## Elemental crystals: calculated density of states near the Fermi level, density and mean nearest-neighbour distance

We used VASP with TPSS to calculate the density of states near the Fermi level, density and mean nearest-neighbour distance of 7 elemental crystals, and the table summarizes what came out.

```
crystal,structure,DOS within 0.2 eV of the Fermi level (states/eV per atom),density (g/cm³),mean nearest-neighbour distance (Å)
Sn,I4_1/amd,0.5,7.145,3.04
Nb,Fd-3m,1.0,8.281,2.86
Mo,fcc,1.3,10.036,2.82
Ru,fcc,1.1,12.367,2.68
Cu,P6_3/mmc,0.3,9.232,2.52
Ge,Ia-3,0.2,5.566,2.48
Co,fcc,1.1,9.241,2.46
```

On the whole, crystals with a higher density of states near the Fermi level also tend to have a higher density, although the trend is not without exceptions. Sn and Cu go against this tendency: with a density of states near the Fermi level of 0.5 states/eV per atom, Sn exceeds Cu (0.3 states/eV per atom) in this respect, yet its density, 7.145 g/cm³, is lower than that of Cu, 9.232 g/cm³. Of all the crystals listed, Mo has the highest density of states near the Fermi level (1.3 states/eV per atom) and Ge the lowest (0.2 states/eV per atom).